I calculated the volume per atom and density of 9 crystals of space group P6/mmm that contain tellurium with PBE, using VASP, and the values are collected in the table below. I added the mean atomic mass for comparison, but it comes straight from the formula rather than from the calculations.

| crystal | mean atomic mass (u) | volume per atom (Å³) | density (g/cm³) |
|---|---|---|---|
| As3Te | 88 | 30.6 | 4.78 |
| Nb2Te | 104 | 21.6 | 8.04 |
| ScGa3Te | 76 | 30.3 | 4.19 |
| GaSb2Te2 | 114 | 33.3 | 5.67 |
| Si3Sb2Te | 76 | 22.7 | 5.55 |
| Cd3TeO2 | 83 | 18.4 | 7.46 |
| TiTe3 | 108 | 31.4 | 5.68 |
| BiTe4 | 144 | 43.3 | 5.52 |
| HgTe | 164 | 34.5 | 7.91 |

I get the largest volume per atom for BiTe4 (43.3 Å³) and the smallest volume per atom for Cd3TeO2 (18.4 Å³). As far as I can see, mean atomic mass and volume per atom tend to rise together here. One case that goes against this is Nb2Te and ScGa3Te: Nb2Te has the higher mean atomic mass of the two (104 u against 76 u), yet its volume per atom of 21.6 Å³ is smaller than the 30.3 Å³ of ScGa3Te.